We calculate the defect formation energy, outward shift of the neighbours and maximum shift of a host atom of 10 point defects in crystals that contain phosphorus with LDA, using VASP 6.6.1, and collect the values in the table below.

\begin{tabular}{lrrrrr}
\hline
crystal & crystal structure & defect & defect formation energy (eV) & mean outward shift of neighbours (Å) & max. shift of a host atom (Å) \\
\hline
Al4SbAs2P & R3m & As vacancy (site 1 of 2), cell of 31 atoms & 3.69 & -0.268 & 0.4 \\
Ga2AsP & P-4m2 & P vacancy, cell of 31 atoms & 3.55 & -0.218 & 0.2 \\
GaAlP2 & P-4m2 & P vacancy (next to 4 Al), cell of 31 atoms & 4.09 & -0.212 & 0.2 \\
GaP & zinc blende & P vacancy, cell of 31 atoms & 2.85 & -0.203 & 0.2 \\
Al2In2As3P & R3m & P vacancy, cell of 31 atoms & 3.14 & -0.131 & 0.9 \\
Mg4P2Se & P4/mmm & P-on-Se antisite, cell of 28 atoms & 1.83 & -0.082 & 0.1 \\
BaCuP & P6\_3/mmc & Ba vacancy, cell of 23 atoms & 3.52 & -0.016 & 0.1 \\
Ga3As2P & P3m1 & P-on-Ga antisite (site 3 of 6), cell of 36 atoms & 2.57 & 0.062 & 0.1 \\
Al5BP2N4 & P3m1 & Al-on-P antisite (3-fold site), cell of 36 atoms & 2.47 & 0.097 & 0.2 \\
Hf3Si3P8 & Imm2 & P vacancy (site 2 of 4), cell of 27 atoms & 1.39 & 0.118 & 1.2 \\
\hline
\end{tabular}

The table shows a tendency for the defect formation energy to decrease as the outward shift of the neighbours increases. Counter to this tendency, the defect formation energy of the Ba vacancy in BaCuP (3.52 eV) is higher than that of the P vacancy in GaP (2.85 eV), even though the outward shift of the neighbours of the Ba vacancy in BaCuP is larger (−0.016 Å vs −0.203 Å). The defect formation energy ranges from 1.39 eV for the P vacancy in Hf3Si3P8 to 4.09 eV for the P vacancy in GaAlP2. Defect energies here are for neutral defects, with the pure elements as the reference for added or removed atoms.